Computed volume per atom and band gap for crystals of space group P1

Below are 16 crystals of space group P1 with their volume per atom and band gap, calculated with PBEsol using VASP 6.6.1. The mean atomic mass is not a calculated result. It follows from the formula.

| crystal | mean atomic mass (u) | volume per atom (Å³) | band gap (eV) |
|---|---|---|---|
| ZrW3O8 | 64.23 | 10.5 | 0.000 |
| Li4H4SeSO10 | 15.14 | 10.7 | 4.292 |
| MgZnIn2Si2N6 | 38.29 | 11.9 | 1.810 |
| Al3Ga3PN5 | 32.59 | 12.2 | 1.639 |
| AlGa7C2O8 | 37.06 | 13.5 | 2.867 |
| Ta3Nb3P4N2 | 81.12 | 14.0 | 0.000 |
| Cu3AgGe2S6 | 53.01 | 18.8 | 0.000 |
| Li2Sb2SeS3 | 54.07 | 20.6 | 0.000 |
| GaInAu2S6 | 77.08 | 22.0 | 1.176 |
| Na6B2Se5S | 41.89 | 22.8 | 2.027 |
| AlAgSiTeSe3 | 75.35 | 25.3 | 1.746 |
| Mg3ZnCd2Se6 | 69.75 | 26.2 | 1.462 |
| AlAgSiTe3Se | 89.24 | 28.2 | 1.191 |
| GeSnTeS3 | 69.19 | 28.3 | 1.267 |
| Zn2Cd3Hg5Te10 | 137.35 | 33.1 | 0.000 |
| Zn2CdHg7Te10 | 146.17 | 33.1 | 0.000 |

In the table, 5 crystals contain tellurium. Their mean volume per atom is 29.6 Å³, compared with 16.7 Å³ for the rest. There is a clear tendency here. Where the volume per atom is larger, the mean atomic mass is usually higher too. AlGa7C2O8 and ZrW3O8 are an exception. AlGa7C2O8 has a larger volume per atom than ZrW3O8 (13.5 Å³ and 10.5 Å³), but a lower mean atomic mass (37.06 u and 64.23 u).

These calculations do not show whether all of these crystals can be made. Some of them exist only on paper.